For 16 crystals of three elements, we calculated the net spin moments per atom with optB88-vdW, using VASP 6.6.1. The results are collected in the table below. The geometries used here come from an earlier relaxation with PBEsol. The mean atomic mass is listed for reference and follows from the formula, not from any calculation.

| crystal | structure | mean atomic mass (u) | net moment per atom (μB) |
|---|---|---|---|
| Mn3RuTe8 | R-3 | 107.22 | 0.271 |
| YCo4B | P6/mmm | 55.91 | 0.550 |
| FeCoNi | P3m1 | 57.82 | 1.506 |
| MnCdSe2 | C2/m | 81.32 | 0.000 |
| Mn2ZnS3 | Immm | 45.24 | 1.410 |
| CaRuO3 | cubic perovskite | 37.83 | 0.338 |
| MnMo6Se8 | R-3 | 84.16 | 0.287 |
| NbVO4 | P2_1/c | 34.64 | 0.332 |
| Mn3RuS8 | R-3 | 43.53 | 0.251 |
| CoNiPd | P3m1 | 74.68 | 0.896 |
| NbCoCu | Imma | 71.80 | 0.000 |
| Mn3RuSe8 | R-3 | 74.80 | 0.256 |
| TiVO4 | P2_12_12_1 | 27.13 | 0.167 |
| Fe4Te3S | Pmm2 | 79.78 | 0.599 |
| NiMo6Se8 | R-3 | 84.41 | 0.001 |
| Li4VH4 | I4/m | 9.19 | 0.333 |

The series Mn3RuS8 0.251 μB, Mn3RuSe8 0.256 μB, Mn3RuTe8 0.271 μB replaces one element by the next heavier member of its group, and the net spin moment per atom grows each time. The net spin moment per atom does not follow the mean atomic mass in any clear way in this set.

Compare CoNiPd (mean atomic mass 74.68 u, net spin moment per atom 0.896 μB) with Mn3RuSe8 (mean atomic mass 74.80 u, net spin moment per atom 0.256 μB): close in the first, clearly apart in the second. The mean net spin moment per atom is 0.801 μB among the 3 crystals that contain nickel and 0.369 μB among all others.